# Worked example: density of states near the Fermi level and surface energy of films with (11-20) faces

The table lists the density of states near the Fermi level and surface energy of 9 films with (11-20) faces. All values were calculated with LDA in GPAW 26.7.0.

```
crystal          crystal structure   film  DOS within 0.2 eV of the Fermi level (states/eV per atom)  surface energy (J/m²)
ScCoTeSe(11-20)               P3m1  3.7 Å                                                      1.161                    0.7
NbAlN2(11-20)                P-3m1  5.8 Å                                                      0.285                    2.7
Cu2Au(11-20)             CdI2 type  6.8 Å                                                      0.278                    1.5
WN(11-20)                  WC type  8.5 Å                                                      0.528                    2.2
HfTiN2(11-20)                P-6m2  4.5 Å                                                      0.667                    3.1
YTaC2(11-20)                  R-3m  9.7 Å                                                      0.274                    2.8
TiWCN(11-20)                  P3m1  5.7 Å                                                      0.678                    3.6
LuAuGe(11-20)               P6_3mc  6.5 Å                                                      0.570                    1.6
TaNbC2(11-20)                P-6m2  9.0 Å                                                      0.567                    2.9
```

The surface energy and the density of states near the Fermi level show no clear relation in this table. ScCoTeSe(11-20) has the highest density of states near the Fermi level in the table, 1.161 states/eV per atom. The lowest density of states near the Fermi level belongs to YTaC2(11-20), with 0.274 states/eV per atom.